PBE+D3(BJ) calculations in CP2K give the density and volume per atom of the 9 crystals that contain cadmium listed here.

| crystal | density (g/cm³) | volume per atom (Å³) |
|---|---|---|
| CdSnO2 (Cm) | 5.74 | 19.044 |
| CdO (P4_2/mnm) | 6.08 | 17.549 |
| ZnCdSn2O6 (R3) | 6.73 | 12.609 |
| Cd4TeSeS2 (Pm) | 5.28 | 28.330 |
| Cd3HgSe4 (Pm) | 6.12 | 28.973 |
| CdCu2SnTe4 (I-42m) | 5.97 | 30.215 |
| CdHgS2 (R3m) | 6.09 | 25.723 |
| BaMgCdTeO6 (F-43m) | 6.33 | 13.054 |
| CsCdBr3 (cubic perovskite) | 4.71 | 34.203 |

The volume per atom is largest for CsCdBr3 and smallest for ZnCdSn2O6, at 34.203 Å³ and 12.609 Å³. As a rule, where the volume per atom is larger, the density is lower. Against this tendency, Cd3HgSe4 has a larger volume per atom than CdSnO2 (28.973 Å³ against 19.044 Å³) and yet a higher density (6.12 g/cm³ against 5.74 g/cm³). Cd3HgSe4 takes up more room per atom than CdSnO2 and is still denser. Its atoms weigh 106.71 u on average, those of CdSnO2 only 65.78 u, and this difference in mass decides the density. The 4 crystals that contain oxygen have a mean volume per atom of 15.564 Å³, the others one of 29.489 Å³.

Whether each of these crystals can actually be made is not shown by such calculations, and some are known only on paper.